**Computed minimum direct gap, ionisation energy and electron affinity for films with (11-20) faces that contain nitrogen**

The minimum direct gap, ionisation energy and electron affinity of 10 films with (11-20) faces that contain nitrogen were computed at the WC level with GPAW 26.7.0. The table below gives the results. The geometries came from an earlier relaxation with PBE.

```
crystal         crystal structure   film  minimum direct gap (eV)  ionisation energy (eV)  electron affinity (eV)
CdSiN2(11-20)                 R3m  9.5 Å                     0.37                   5.087                    4.75
In2PN(11-20)                 P3m1  9.7 Å                     0.44                   5.052                    4.72
Ga2AsN(11-20)                P3m1  7.3 Å                     0.61                   4.979                    4.41
GaInAsN(11-20)                R3m  5.7 Å                     0.64                   4.976                    4.72
B2PN(11-20)                   R3m  8.7 Å                     0.94                   4.868                    4.66
AlBPN(11-20)                 P3m1  9.5 Å                     1.59                   5.079                    3.50
Ga3AlN4(11-20)               P3m1  8.0 Å                     1.81                   5.800                    3.99
GaAlN2(11-20)                 R3m  7.9 Å                     1.82                   5.651                    3.83
LiYNCl(11-20)                 R3m  7.0 Å                     2.00                   3.658                    1.66
AlGaPN(11-20)                 R3m  3.5 Å                     2.63                   5.888                    3.49
```

Of all entries, AlGaPN(11-20) gave the largest minimum direct gap (2.63 eV) and CdSiN2(11-20) the smallest (0.37 eV). The electron affinity mostly fell as the minimum direct gap rose across the table. GaInAsN(11-20) (minimum direct gap 0.64 eV, electron affinity 4.72 eV) and Ga2AsN(11-20) (minimum direct gap 0.61 eV, electron affinity 4.41 eV) did not fit: the crystal with the larger minimum direct gap had the larger electron affinity. The mean minimum direct gap was 1.96 eV for the 4 crystals that contain aluminium and 0.83 eV for all other entries.